# Screening results: volume per atom and maximum zone-centre phonon frequency without LO shift for crystals that contain mercury

We ran MACE-MPA-0+D3(BJ) calculations in MACE for 10 crystals that contain mercury. The table gives the resulting volume per atom and maximum zone-centre phonon frequency without LO shift for each of them.

| crystal | structure | volume per atom (Å³) | max. phonon at Γ, no LO shift (cm⁻¹) |
|---|---|---|---|
| HgSiO3 | C2/m | 13.047 | 918.35 |
| HgO | P3_221 | 16.842 | 553.11 |
| Cu2HgGeS4 | I-42m | 19.660 | 350.84 |
| ZnHgSeS | P3m1 | 24.337 | 290.77 |
| BeCd2HgSe4 | Pmm2 | 25.330 | 473.68 |
| CdHgS2 | P3m1 | 25.706 | 283.79 |
| HgSe | P3_221 | 26.316 | 204.48 |
| HgCdSe2 | Pmn2_1 | 29.303 | 175.58 |
| HgCdSe2 | P3m1 | 29.330 | 170.78 |
| K2Hg2SbP | P-6m2 | 30.079 | 178.56 |

Among these crystals, K2Hg2SbP has the largest volume per atom, at 30.079 Å³, while HgSiO3 has the smallest volume per atom, at 13.047 Å³. Crystals with a larger volume per atom mostly have a lower maximum zone-centre phonon frequency without LO shift, though the trend is not strict. Compare BeCd2HgSe4 with Cu2HgGeS4: the volume per atom is larger for BeCd2HgSe4 (25.330 Å³ against 19.660 Å³), while the maximum zone-centre phonon frequency without LO shift is higher (473.68 cm⁻¹ against 350.84 cm⁻¹). Splitting the table helps here: crystals that contain selenium (5 of them) average 26.923 Å³ in volume per atom, the remaining ones 21.067 Å³.